Listed below are 9 nickel-doped crystals with their distance to the site's neighbours, density of states near the Fermi level and change in volume per atom, calculated in the unnamed code at the HSE06 level.

| crystal | crystal structure | defect | mean distance to neighbours (Å) | DOS within 0.4 eV of the Fermi level (states/eV per atom) | change in volume (%) |
|---|---|---|---|---|---|
| Ag3Pt | Cu3Au type | Ni-doped, cell of 32 atoms | 2.84 | 0.259 | -0.67 |
| CoSn2 | I4/mcm | Ni-doped, cell of 24 atoms | 2.72 | 0.331 | 0.57 |
| Pt2Si | P31m | Ni-doped, cell of 27 atoms | 2.72 | 0.143 | -0.92 |
| PdTe2 | CdI2 type | Ni-doped, cell of 27 atoms | 2.59 | 0.362 | -0.64 |
| AlCu | C2/m | Ni-doped, cell of 30 atoms | 2.56 | 0.166 | -0.69 |
| Hf4Co7Ge6 | Im-3m | Ni-doped, cell of 34 atoms | 2.50 | 0.364 | 0.55 |
| PdSe2 | Pa-3 | Ni-doped, cell of 24 atoms | 2.47 | 0.449 | -1.87 |
| Pd2Si | P-62m | Ni-doped, cell of 27 atoms | 2.33 | 0.176 | -1.21 |
| Ru2B3 | P6_3/mmc | Ni-doped, cell of 40 atoms | 2.12 | 0.170 | -0.52 |

Of all entries, Ni-doped Ag3Pt has the largest distance to the site's neighbours (2.84 Å) and Ni-doped Ru2B3 the smallest distance to the site's neighbours (2.12 Å). No consistent trend connects the change in volume per atom with the distance to the site's neighbours here.